# Maximum shift of a host atom, outward shift of the neighbours and maximum atomic spin moment in point defects in crystals that contain nitrogen

The table holds calculated maximum shift of a host atom, outward shift of the neighbours and maximum atomic spin moment. It covers 9 point defects in crystals that contain nitrogen. The calculations used LDA in VASP.

| crystal | crystal structure | defect | max. shift of a host atom (Å) | mean outward shift of neighbours (Å) | max. spin moment of an atom (μB) |
|---|---|---|---|---|---|
| Ge3N4 | I-43d | Ge vacancy, cell of 27 atoms | 0.111 | 0.00 | 0.45 |
| MgGeN2 | Pna2_1 | N vacancy (site 1 of 2), cell of 31 atoms | 0.113 | −0.02 | 0.16 |
| Mg2SiGeN4 | Pc | N vacancy (site 4 of 4), cell of 31 atoms | 0.126 | −0.05 | 0.14 |
| Si9Ge3N16 | P1 | N vacancy (site 7 of 16), cell of 27 atoms | 0.145 | −0.09 | 0.23 |
| Mg2SiSnN4 | I-4 | Mg vacancy (site 2 of 2), cell of 31 atoms | 0.180 | 0.18 | 0.29 |
| GaAl3N4 | P-43m | Al vacancy, cell of 31 atoms | 0.208 | 0.21 | 0.41 |
| Al5GaN6 | Cm | Al vacancy (site 5 of 5), cell of 35 atoms | 0.214 | 0.20 | 0.41 |
| SiGeN2O | Cm | N vacancy (next to 2 Ge and 1 Si), cell of 29 atoms | 0.260 | −0.11 | 0.18 |
| Nb3Ga3N8 | P-6 | Ga vacancy, cell of 27 atoms | 0.569 | 0.23 | 0.93 |

The largest maximum atomic spin moment belongs to the Ga vacancy in Nb3Ga3N8, at 0.93 μB. The smallest maximum atomic spin moment belongs to the N vacancy in Mg2SiGeN4, at 0.14 μB. In most cases a larger maximum atomic spin moment goes with a larger outward shift of the neighbours. This is a tendency, not a law. Not every pair fits. For the N vacancy in Si9Ge3N16 the maximum atomic spin moment is 0.23 μB and the outward shift of the neighbours is −0.09 Å. For the N vacancy in MgGeN2 they are 0.16 μB and −0.02 Å. The outward shift of the neighbours of the N vacancy in Si9Ge3N16 is smaller, although its maximum atomic spin moment is larger. Crystals that contain gallium: 3 entries, mean maximum atomic spin moment 0.58 μB. All others: mean maximum atomic spin moment 0.24 μB.